# Point defects in crystals that contain silver, calculated change in volume per atom and distance to the site's neighbours

Values of change in volume per atom and distance to the site's neighbours are given for 9 point defects in crystals that contain silver. All were obtained from PET-OMAD-S calculations performed with UPET.

```
crystal	crystal structure	defect	change in volume (%)	mean distance to neighbours (Å)
Ag2CO3	P2_1/m	Si-doped, cell of 36 atoms	1.3	1.6177
RbAgF3	I4/mcm	4.17% O	-0.8	2.0060
AgGaS2	I-42d	O-doped, cell of 32 atoms	-2.7	2.1680
Ag3AsS4	Pmn2_1	Bi-doped, cell of 32 atoms	2.6	2.5062
VAg3Te4	P-43m	6.25% Bi	-0.1	2.7449
Li3Ag	P6_3/mmc	25% Pd	-5.0	2.7664
Ag2Te	P2_1/c	Se-doped, cell of 24 atoms	-1.4	2.8296
CuAg4AuSn4	Pm	12.5% Pb	0.7	3.0130
Al4Ag	P-6m2	16.7% Pb	4.5	3.1942
```

- The distance to the site's neighbours ranges from 1.6177 Å for Si-doped Ag2CO3 to 3.1942 Å for Al4Ag with 16.7% Pb.
- The values show no systematic dependence of the change in volume per atom on the distance to the site's neighbours.
- VAg3Te4 with 6.25% Bi and Li3Ag with 25% Pd have nearly the same distance to the site's neighbours (2.7449 Å and 2.7664 Å) but clearly different values of change in volume per atom (−0.1 % and −5.0 %).